Calculations with PBEsol in VASP 6.6.1 give the distance to the site's neighbours, change in volume per atom, maximum gap near the Fermi level and maximum atomic spin moment of 10 point defects in crystals that contain yttrium, collected in the table.

```
crystal,crystal structure,defect,mean distance to neighbours (Å),change in volume (%),max. gap near the Fermi level (eV),max. spin moment of an atom (μB)
LaY2AlO6,R3,"Sr-doped, cell of 30 atoms",2.4885,0.634,3.942,0.119
YAl3N4,Cm,12.5% C,2.0167,1.377,1.843,0.336
YAlO3,R32,25% Ti,2.0758,-4.755,2.827,0.754
YTaO4,P2_1,6.25% F,2.1529,1.179,3.233,0.212
LaYAl2O6,R32,"Hg-doped, cell of 40 atoms",2.1896,5.042,3.770,0.199
YScTa2O8,P2,"Mo-doped, cell of 24 atoms",1.9848,-2.248,2.515,0.757
YScF6,Fm-3m,"Zr-doped, cell of 32 atoms",2.0854,-1.056,6.336,0.495
YSc3Al2N6,Cm,8.33% C,2.2841,1.700,1.597,0.297
LaYO3,P-3m1,5.56% N,2.2768,0.574,3.253,0.415
Y2Si2O7,P2_1/m,"Bi-doped, cell of 44 atoms",2.1062,1.704,3.538,0.201
```

With 2.4885 Å, Sr-doped LaY2AlO6 shows the largest distance to the site's neighbours. Mo-doped YScTa2O8 shows the smallest, with 1.9848 Å. In most cases, the distance to the site's neighbours is smaller where the maximum atomic spin moment is larger. The trend does not hold for LaYO3 with 5.56% N and Bi-doped Y2Si2O7. Although the maximum atomic spin moment of LaYO3 with 5.56% N is larger (0.415 μB versus 0.201 μB), its distance to the site's neighbours, 2.2768 Å, is larger than that of Bi-doped Y2Si2O7, 2.1062 Å. The comparison of Zr-doped YScF6 with YAl3N4 with 12.5% C shows the same kind of deviation, as Zr-doped YScF6 has a larger maximum atomic spin moment, 0.495 μB compared with 0.336 μB, and nevertheless a larger distance to the site's neighbours, 2.0854 Å compared with 2.0167 Å. The 3 crystals that contain lanthanum have a mean distance to the site's neighbours of 2.3183 Å, the others one of 2.1008 Å.